# Results for crystals of three elements: minimum direct gap, formation energy and density

The table below holds the minimum direct gap, formation energy and density of 8 crystals of three elements. All values were calculated with PBE+SOC in SIESTA.

```
crystal	structure	minimum direct gap (eV)	formation energy (eV/atom)	density (g/cm³)
In3BrCl2	P-6m2	1.4	-0.9078	4.0
CsPbF3	cubic perovskite	1.8	-2.6623	5.7
RbLiH2	P4/mmm	2.0	-0.0902	1.9
RbNaH2	P4/mmm	2.1	-0.1804	2.1
CsRbH2	P4/mmm	2.2	-0.3336	3.0
NaIF2	R-3m	2.3	-1.7928	3.3
CsHgF3	cubic perovskite	2.8	-2.3628	6.6
RbKH2	P4/mmm	2.8	-0.3023	2.0
```

On the whole, the density falls as the formation energy rises, though not in every case. An exception is In3BrCl2: its formation energy is higher than that of NaIF2 (−0.9078 eV/atom against −1.7928 eV/atom), yet its density is higher (4.0 g/cm³ against 3.3 g/cm³).